The values in the table are the maximum zone-centre phonon frequency without LO shift and mean nearest-neighbour distance of 12 crystals of space group C2/m, each calculated with PET-OMat-S in UPET.

```
crystal     max. phonon at Γ, no LO shift (cm⁻¹)  mean nearest-neighbour distance (Å)
HfV2IrO8                                  751.59                               1.9608
Sr4NbSbS8                                 347.23                               2.6379
La4NiPdO8                                 704.55                               2.1475
Co2PtIr                                   237.19                               2.5918
HfNbAl6                                   341.36                               2.7395
Sc2Al3GaN6                                726.13                               2.0844
Ti2AlN3                                   639.50                               2.0475
Re2W5                                     206.86                               2.7102
Sn3Se2S                                   190.21                               2.9713
MgNiPd2O4                                 613.48                               1.9588
Pt4SiGe                                   354.68                               2.4771
MnFeCo2                                   307.91                               2.4531
```

The mean nearest-neighbour distance and the maximum zone-centre phonon frequency without LO shift tended to move in opposite directions in this table. One exception was Sc2Al3GaN6 compared with MgNiPd2O4. Its mean nearest-neighbour distance was larger, at 2.0844 Å versus 1.9588 Å, but its maximum zone-centre phonon frequency without LO shift, at 726.13 cm⁻¹, was higher than the 613.48 cm⁻¹ of MgNiPd2O4. At one end of the range was Sn3Se2S, with a mean nearest-neighbour distance of 2.9713 Å. At the other was MgNiPd2O4, with 1.9588 Å.